# Band gap and volume per atom across a set of crystals of three elements

For 11 crystals of three elements, we calculated the band gap and volume per atom with AM05 in Quantum ESPRESSO, and the results are listed in the table. The mean atomic mass in the table is not a calculated result. It follows directly from the chemical formula.

```
crystal	structure	band gap (eV)	volume per atom (Å³)	mean atomic mass (u)
GaB2P3	Imm2	0.362	14.0	30.7
ZrTi4N5	I4/m	0.000	9.8	35.3
Ca3GeO	Pm-3m	0.000	20.6	41.8
BaSiO3	Amm2	3.135	13.3	42.7
Al2CoAg	Heusler	0.000	13.5	55.2
BaTiS3	P4mm	0.000	21.8	56.3
YInN2	P4/mmm	0.000	13.6	57.9
BaLiP	P-6m2	0.656	24.8	58.4
In2CdSe4	I-4	1.021	29.0	94.0
CuRh2Sn	Heusler	0.000	14.3	97.0
Ag2IBr	P4/mmm	0.295	25.4	105.6
```

In most cases, going to a crystal with a larger volume per atom also brings a higher mean atomic mass. A counterexample is GaB2P3, which has a larger volume per atom than BaSiO3 (14.0 Å³ against 13.3 Å³) and still a mean atomic mass that is lower (30.7 u against 42.7 u). Ca3GeO and YInN2 likewise do not follow the tendency. With 20.6 Å³, Ca3GeO has the larger volume per atom (compared with 13.6 Å³ for YInN2), but the mean atomic mass of Ca3GeO is lower, 41.8 u as opposed to 57.9 u. Of all the crystals listed, In2CdSe4 has the largest volume per atom (29.0 Å³) and ZrTi4N5 the smallest (9.8 Å³).